Calculated work function and surface energy of films with (010) faces

The following table reports calculated work function and surface energy for 13 films with (010) faces. The calculations were made with PBEsol, and VASP was used throughout.

```
crystal         crystal structure    film  work function (eV)  surface energy (J/m²)
Nb3CN2(010)                  Amm2  18.3 Å                4.16                    3.4
ZrTiMo2C4(010)               C2/m   7.7 Å                3.84                    3.2
NiPtSi2(010)               Pmc2_1  11.6 Å                4.76                    2.3
ZrHf2C3(010)                 Immm   6.9 Å                3.95                    1.9
TaNbAs4(010)                   Cm   8.4 Å                4.59                    1.8
Ti2SO(010)                   Imm2   6.1 Å                3.55                    1.6
TiGe2(010)                   Fddd   8.5 Å                4.48                    1.5
Zr6CN5(010)                  Cmmm  13.7 Å                2.38                    1.5
TaNb2WO8(010)                Cmm2   3.5 Å                5.18                    1.4
TiSi(010)                    Cmmm  16.5 Å                3.66                    1.4
LiTi2O4(010)                 Imm2  10.0 Å                3.08                    0.7
PdPtTe4(010)               P2_1/c  10.2 Å                4.55                    0.4
NbFeO4(010)                  Cmmm   6.7 Å                6.15                    0.2
```

Of the crystals in the table, NbFeO4(010) has the largest work function, at 6.15 eV, and Zr6CN5(010) the smallest, at 2.38 eV. Comparison of the surface energy with the work function reveals no consistent tendency in either direction. Averaged over the 4 crystals that contain niobium, the work function amounts to 5.02 eV. For the others, the average is 3.81 eV.